Maximum gap near the Fermi level and maximum atomic spin moment of point defects in crystals that contain tellurium

This section looks at 6 point defects in crystals that contain tellurium. For each of them, the maximum gap near the Fermi level and maximum atomic spin moment were calculated with B3LYP, using VASP. Before these calculations, the crystal structures were relaxed with PBEsol, which is another method.

```
crystal     crystal structure                                                              defect  max. gap near the Fermi level (eV)  max. spin moment of an atom (μB)
HgCdTe2                   R3m                                        Hg vacancy, cell of 27 atoms                               0.436                             0.153
CsGdCdTe3                Cmcm                                          Sb-doped, cell of 36 atoms                               1.253                             6.862
MgMn3Te4                P-4m2                          Mn vacancy (site 1 of 2), cell of 31 atoms                               1.678                             4.299
MgZnHg3Te5               Imm2                          Hg vacancy (site 1 of 3), cell of 29 atoms                               0.708                             0.000
K3SbTe4                 I-43m                                           P-doped, cell of 32 atoms                               1.204                             0.328
Cd2TeS                   P3m1  Mn-doped, +3% biaxial strain in the (0001) plane, cell of 36 atoms                               1.472                             4.434
```

The largest maximum gap near the Fermi level is found for the Mn vacancy in MgMn3Te4 and the smallest for the Hg vacancy in HgCdTe2, with values of 1.678 eV and 0.436 eV. As a rough trend, the maximum atomic spin moment is larger for crystals whose maximum gap near the Fermi level is larger. The Mn vacancy in MgMn3Te4 departs from this tendency: its maximum gap near the Fermi level is larger than that of Sb-doped CsGdCdTe3 (1.678 eV against 1.253 eV), yet its maximum atomic spin moment is smaller (4.299 μB against 6.862 μB).